## Bismuth-doped crystals that contain silicon: distance to the site's neighbours, substitution energy and change in volume per atom

Here we compare 10 bismuth-doped crystals that contain silicon. For each one the table gives the distance to the site's neighbours, substitution energy and change in volume per atom. The values come from SevenNet-0 calculations in SevenNet.

| crystal | crystal structure | defect | mean distance to neighbours (Å) | substitution energy (eV) | change in volume (%) |
|---|---|---|---|---|---|
| SiGe3O8 | C2/m | Bi-doped, cell of 36 atoms | 2.13 | 3.91 | 4.5 |
| SiC | I-4m2 | Bi-doped, +0.5% biaxial strain in the (001) plane, cell of 32 atoms | 2.19 | 4.97 | 3.0 |
| CoSi2 | fluorite | Bi-doped, cell of 24 atoms | 2.47 | 2.41 | 4.7 |
| Si3Ge2SnC2 | P3m1 | Bi-doped, cell of 32 atoms | 2.50 | 0.70 | 3.8 |
| HfNi2Si2 | I4/mmm | Bi-doped, cell of 25 atoms | 2.56 | 3.10 | 5.0 |
| Si | diamond | Bi-doped, cell of 54 atoms | 2.65 | 1.00 | 1.2 |
| Si2Ge | P-3m1 | Bi-doped, +1% biaxial strain in the (0001) plane, cell of 24 atoms | 2.67 | 1.16 | 1.8 |
| Si3Sn | P3m1 | Bi-doped, cell of 36 atoms | 2.67 | 0.74 | 0.7 |
| Si6Ge7Sn | R3 | Bi-doped, cell of 42 atoms | 2.71 | 1.12 | 1.7 |
| Mg2Si | antifluorite | Bi-doped, cell of 48 atoms | 2.99 | -0.06 | 1.8 |

- The substitution energy ranges from -0.06 eV for Bi-doped Mg2Si to 4.97 eV for Bi-doped SiC.
- The table shows a trend. The substitution energy is usually lower in crystals whose distance to the site's neighbours is larger.
- An exception is Bi-doped Si2Ge against Bi-doped Si3Ge2SnC2: Bi-doped Si2Ge has the larger distance to the site's neighbours of the two (2.67 Å against 2.50 Å), yet its substitution energy of 1.16 eV is higher than that of Bi-doped Si3Ge2SnC2 (0.70 eV).
- The mean substitution energy is 0.85 eV for the 3 crystals that contain tin and 2.36 eV for all others.

Here the defects are neutral. We give their energies for atoms exchanged with the pure elements.